Calculated effective hole mass, band gap and volume per atom for a set of crystals that contain tellurium

The following table summarizes calculated effective hole mass, band gap and volume per atom for 10 crystals that contain tellurium. The calculations employed PBE as implemented in VASP. The mean atomic mass is fixed by the chemical formula and therefore does not depend on the calculations.

```json
[
  {"crystal": "Li3NbTe4O12", "structure": "P1", "mean atomic mass (u)": 41, "hole mass (mₑ)": 2.4, "band gap (eV)": 3.01, "volume per atom (Å³)": 14.65},
  {"crystal": "Zn5Te2SeS2", "structure": "Imm2", "mean atomic mass (u)": 73, "hole mass (mₑ)": 0.3, "band gap (eV)": 0.96, "volume per atom (Å³)": 24.37},
  {"crystal": "Be2TeS", "structure": "P-4m2", "mean atomic mass (u)": 44, "hole mass (mₑ)": 0.3, "band gap (eV)": 1.65, "volume per atom (Å³)": 18.40},
  {"crystal": "Cd2TeS", "structure": "P-4m2", "mean atomic mass (u)": 96, "hole mass (mₑ)": 0.2, "band gap (eV)": 0.45, "volume per atom (Å³)": 30.89},
  {"crystal": "Na2Bi2TeS3", "structure": "Cm", "mean atomic mass (u)": 86, "hole mass (mₑ)": 0.7, "band gap (eV)": 1.12, "volume per atom (Å³)": 26.68},
  {"crystal": "Mg6Te5Se", "structure": "P31m", "mean atomic mass (u)": 72, "hole mass (mₑ)": 0.5, "band gap (eV)": 2.25, "volume per atom (Å³)": 33.08},
  {"crystal": "Mg2Cd4TeS5", "structure": "P3m1", "mean atomic mass (u)": 66, "hole mass (mₑ)": 0.4, "band gap (eV)": 0.36, "volume per atom (Å³)": 26.71},
  {"crystal": "Cd6Te4SeS", "structure": "C222", "mean atomic mass (u)": 108, "hole mass (mₑ)": 0.1, "band gap (eV)": 0.47, "volume per atom (Å³)": 33.29},
  {"crystal": "Al4Te2SeS", "structure": "Pm", "mean atomic mass (u)": 59, "hole mass (mₑ)": 1.4, "band gap (eV)": 1.48, "volume per atom (Å³)": 29.15},
  {"crystal": "ZnCd3Te4", "structure": "P3m1", "mean atomic mass (u)": 114, "hole mass (mₑ)": 0.2, "band gap (eV)": 0.58, "volume per atom (Å³)": 34.58}
]
```

Of all entries, Li3NbTe4O12 shows the largest effective hole mass, 2.4 mₑ, whereas the effective hole mass of Cd6Te4SeS, 0.1 mₑ, is the smallest. With some exceptions, the crystals with a larger effective hole mass show a lower mean atomic mass. One departure from the trend concerns Na2Bi2TeS3 and Be2TeS: the effective hole mass of Na2Bi2TeS3 is larger (0.7 mₑ versus 0.3 mₑ), yet its mean atomic mass (86 u) is higher than that of Be2TeS (44 u). Averaged over the 4 crystals that contain cadmium, the effective hole mass is 0.2 mₑ. The other crystals average 0.9 mₑ. The band gaps reported here, being computed with PBE, are likely to be smaller than measured ones. The present calculations do not address whether each of these crystals can be prepared, and certain of them are purely hypothetical.